Here we have 11 crystals of two elements, and for each one the table lists the Debye temperature, Poisson's ratio and volume per atom, which we calculated with PET-OMAD-S in UPET.

\begin{tabular}{lrrr}
\hline
crystal & elastic Debye temperature (K) & Poisson's ratio & volume per atom (Å³) \\
\hline
Ag2Te (P2\_1/c) & 164.01 & 0.387 & 21.89 \\
AlAg (NiAs type) & 286.21 & 0.369 & 16.10 \\
Nb3Au (Pm-3n) & 284.97 & 0.360 & 17.32 \\
CaCl2 (fluorite) & 278.44 & 0.345 & 24.20 \\
W4Mo3 (I4/mmm) & 353.80 & 0.328 & 15.53 \\
SiSn3 (P-4m2) & 210.16 & 0.312 & 30.65 \\
MnFe (P4/mmm) & 631.20 & 0.266 & 10.08 \\
HfSi (Cmcm) & 361.07 & 0.264 & 16.71 \\
Si9Ge (I-4) & 523.25 & 0.257 & 20.26 \\
W3Si4 (I4/mmm) & 503.01 & 0.221 & 13.68 \\
FeSe2 (Pa-3) & 494.29 & 0.188 & 15.32 \\
\hline
\end{tabular}

If you sort by Debye temperature, the volume per atom mostly goes down, so a higher Debye temperature tends to come with a smaller volume per atom. Against the trend, Si9Ge has a higher Debye temperature than W4Mo3, 523.25 K against 353.80 K, and a volume per atom that is larger, 20.26 Å³ against 15.53 Å³.